Band gap and mean nearest-neighbour distance for films with (100) faces that contain nitrogen

For 12 films with (100) faces that contain nitrogen, the band gap and mean nearest-neighbour distance were calculated in CP2K with LDA. The results are tabulated here.

| crystal | crystal structure | film | band gap (eV) | mean nearest-neighbour distance (Å) |
|---|---|---|---|---|
| RbC2N3(100) | – | 9 Å, N at the surface | 4.3 | 1.48 |
| RbPC2N2(100) | – | 9 Å, P at the surface | 2.9 | 1.55 |
| RbAsC2N2(100) | – | 9 Å, As at the surface | 2.4 | 1.57 |
| B3AsN2(100) | Imm2 | 4.3 Å | 0.2 | 1.59 |
| AlGaInN3(100) | P2_1 | 9.8 Å | 1.4 | 1.89 |
| Ca2ZnN2(100) | I4/mmm | 7.1 Å | 0.0 | 1.97 |
| GaIn2N3(100) | Cmc2_1 | 15.6 Å | 0.5 | 2.00 |
| ZrTiN(100) | Pmn2_1 | 6.4 Å | 0.0 | 2.01 |
| Ti4CN(100) | I-4m2 | 8.3 Å | 0.0 | 2.02 |
| Ti5VN6(100) | C2/m | 18.8 Å | 0.0 | 2.03 |
| Sc2AlN3(100) | C2/m | 13.8 Å | 0.4 | 2.06 |
| In2SbN(100) | – | 12 Å, N at the surface | 0.0 | 2.44 |

A larger band gap mostly goes with a smaller mean nearest-neighbour distance in this table. Sc2AlN3(100) runs against this: its band gap is larger than that of Ca2ZnN2(100) (0.4 eV against 0.0 eV), yet its mean nearest-neighbour distance is larger (2.06 Å against 1.97 Å). Of all entries, In2SbN(100) shows the largest mean nearest-neighbour distance (2.44 Å) and RbC2N3(100) the smallest mean nearest-neighbour distance (1.48 Å).